We calculated the density of states near the Fermi level, work function and mean nearest-neighbour distance of 8 films that contain tungsten. The method was PBE, and the program was Quantum ESPRESSO. The results fill the table below.

```
crystal       crystal structure    film  DOS within 0.2 eV of the Fermi level (states/eV per atom)  work function (eV)  mean nearest-neighbour distance (Å)
WSiGe(110)                 Cmcm  12.1 Å                                                       0.41                4.54                                2.560
VWN2(11-20)               P-6m2   7.1 Å                                                       0.52                4.53                                2.044
WSi2(100)                I4/mmm   9.7 Å                                                       0.53                4.91                                2.574
NbWCN(11-20)               P3m1   5.9 Å                                                       0.63                4.29                                2.093
AgW2(010)                  Fmmm   8.9 Å                                                       0.71                4.56                                2.687
PtW(001)                   Pmma  15.0 Å                                                       0.76                5.14                                2.737
NbW2(100)                  Fmmm   8.0 Å                                                       1.01                4.09                                2.611
TiTa2W3(100)               P2/m   8.4 Å                                                       1.13                3.87                                2.648
```

The density of states near the Fermi level ranges from 0.41 states/eV per atom for WSiGe(110) up to 1.13 states/eV per atom for TiTa2W3(100). As a rule, the mean nearest-neighbour distance goes up with the density of states near the Fermi level. It is a tendency, not a law. NbW2(100) and AgW2(010) go against the trend. The density of states near the Fermi level is 1.01 states/eV per atom for NbW2(100) and 0.71 states/eV per atom for AgW2(010). But the mean nearest-neighbour distance is 2.611 Å for NbW2(100) and 2.687 Å for AgW2(010), so it is smaller for NbW2(100). VWN2(11-20) and WSi2(100) nearly match in density of states near the Fermi level (0.52 states/eV per atom and 0.53 states/eV per atom). Their mean nearest-neighbour distance values, 2.044 Å and 2.574 Å, are far apart.